Below are 14 films with (100) faces. Their surface energy, mean nearest-neighbour distance, ionisation energy and minimum direct gap were calculated using PBEsol as implemented in GPAW 26.7.0.

| crystal | crystal structure | film | surface energy (J/m²) | mean nearest-neighbour distance (Å) | ionisation energy (eV) | minimum direct gap (eV) |
|---|---|---|---|---|---|---|
| KC(100) | Immm | 11.7 Å | 0.31 | 2.0947 | 3.9 | 3.10 |
| RbLiSe(100) | P4/nmm | 16.0 Å | 0.38 | 2.8299 | 4.0 | 2.18 |
| Ge2Sb2Te5(100) | P-1 | 10.2 Å | 0.25 | 2.7913 | 4.5 | 0.43 |
| AlIn4SbP4(100) | I-4 | 14.0 Å | 0.83 | 2.4914 | 4.6 | 1.07 |
| AlIn2As3(100) | Imm2 | 6.3 Å | 0.67 | 2.5181 | 5.1 | 0.83 |
| Sn2SeS(100) | Pmn2_1 | 8.2 Å | 0.40 | 2.6209 | 5.1 | 0.98 |
| ZrO2(100) | P4_2/nmc | 9.0 Å | 1.53 | 2.0471 | 5.1 | 3.10 |
| Cd3Te2Se(100) | I-4m2 | 9.0 Å | 0.28 | 2.6805 | 5.3 | 1.27 |
| CsTlP2S6(100) | Imm2 | 7.1 Å | 0.09 | 2.2811 | 5.6 | 1.75 |
| TiO2(100) | C2/m | 11.6 Å | 1.53 | 1.8462 | 6.1 | 2.06 |
| Al2O3(100) | C2/m | 17.2 Å | 0.75 | 1.7976 | 6.9 | 4.58 |
| PbClF(100) | P4/nmm | 4.1 Å | 0.21 | 2.4640 | 7.0 | 3.81 |
| SnO2(100) | rutile | 9.5 Å | 1.30 | 2.0326 | 8.1 | 1.65 |
| GeO2(100) | P4_32_12 | 5.0 Å | 0.46 | 1.7772 | 8.5 | 3.50 |

The largest mean nearest-neighbour distance belongs to RbLiSe(100) (2.8299 Å), the smallest mean nearest-neighbour distance to GeO2(100) (1.7772 Å). On the whole, the mean nearest-neighbour distance is smaller where the ionisation energy is higher. One exception is Cd3Te2Se(100), whose ionisation energy of 5.3 eV is higher than the 3.9 eV of KC(100), whilst its mean nearest-neighbour distance, 2.6805 Å, is larger than 2.0947 Å. A second case of this kind involves PbClF(100) and ZrO2(100): with an ionisation energy of 7.0 eV against 5.1 eV, PbClF(100) has the higher ionisation energy of the two, but a mean nearest-neighbour distance of 2.4640 Å, which is larger than the 2.0471 Å found for ZrO2(100).